What we had here were 9 selenium-doped crystals, and for each of them we calculated the maximum gap near the Fermi level and substitution energy with LDA, using GPAW 26.7.0.

```
crystal  crystal structure                      defect  max. gap near the Fermi level (eV)  substitution energy (eV)
Al4GaP5                I-4  Se-doped, cell of 30 atoms                                1.47                       0.5
CsCl             CsCl type  Se-doped, cell of 32 atoms                                3.74                       3.7
GaP            zinc blende  Se-doped, cell of 32 atoms                                1.30                       0.8
ZnS                 P6_3mc  Se-doped, cell of 32 atoms                                2.07                       0.6
IrSbS               Pmn2_1  Se-doped, cell of 24 atoms                                0.45                       0.4
Al5AsP4                R3m  Se-doped, cell of 40 atoms                                1.27                       0.1
ZrSnS4                Imma  Se-doped, cell of 24 atoms                                0.20                       0.4
AlInAsP                R3m  Se-doped, cell of 28 atoms                                1.12                       0.4
Al2AsP               P-4m2  Se-doped, cell of 32 atoms                                1.01                       0.2
```

- Se-doped CsCl stood out with the highest substitution energy of the set, 3.7 eV, and Se-doped Al5AsP4 with the lowest substitution energy, 0.1 eV.
- When we lined up maximum gap near the Fermi level against substitution energy, the crystals with a larger maximum gap near the Fermi level mostly had a higher substitution energy too, though not in every case.
- An exception we marked was Se-doped Al5AsP4. Its maximum gap near the Fermi level of 1.27 eV was larger than the 0.45 eV of Se-doped IrSbS, but its substitution energy of 0.1 eV came out lower than the 0.4 eV of Se-doped IrSbS.

Each defect was neutral, and its energy counted atoms as exchanged with the pure elements.